Data set of change in volume per atom and distance to the site's neighbours for point defects in crystals that contain iodine

Here you will find calculated values of the change in volume per atom and distance to the site's neighbours for 11 point defects in crystals that contain iodine. The calculations were done with SevenNet-l3i5 in SevenNet 0.13.0.

| crystal | crystal structure | defect | change in volume (%) | mean distance to neighbours (Å) |
|---|---|---|---|---|
| Cs2PtI6 | Fm-3m | 25% Ba | -5.031 | 3.953 |
| CsBa2PI2 | P-6m2 | Te-doped, cell of 24 atoms | -1.224 | 3.638 |
| KI | rock salt | Cl-doped, cell of 32 atoms | -1.712 | 3.376 |
| NaCa2TlI6 | Amm2 | Te-doped, cell of 30 atoms | 0.996 | 3.114 |
| PbICl | Pnma | Te-doped, cell of 24 atoms | 5.163 | 3.042 |
| SrZrPI | R3m | Na-doped, cell of 28 atoms | -1.242 | 2.895 |
| ThPbI5Br | Cc | Ta-doped, cell of 32 atoms | -2.849 | 2.769 |
| BaSrI2F2 | P2_1/m | O-doped, cell of 24 atoms | 3.204 | 2.596 |
| BaLi4Se2I2 | P4/mmm | 12.5% Cl | -0.678 | 2.593 |
| CuI | zinc blende | Br-doped, cell of 32 atoms | -0.801 | 2.568 |
| Ba2AgIO6 | Fm-3m | Br-doped, cell of 40 atoms | -1.786 | 1.891 |

There is no clear connection between the distance to the site's neighbours and the change in volume per atom among these crystals. Cs2PtI6 with 25% Ba has the largest distance to the site's neighbours in this set, 3.953 Å, while Br-doped Ba2AgIO6 has the smallest, 1.891 Å.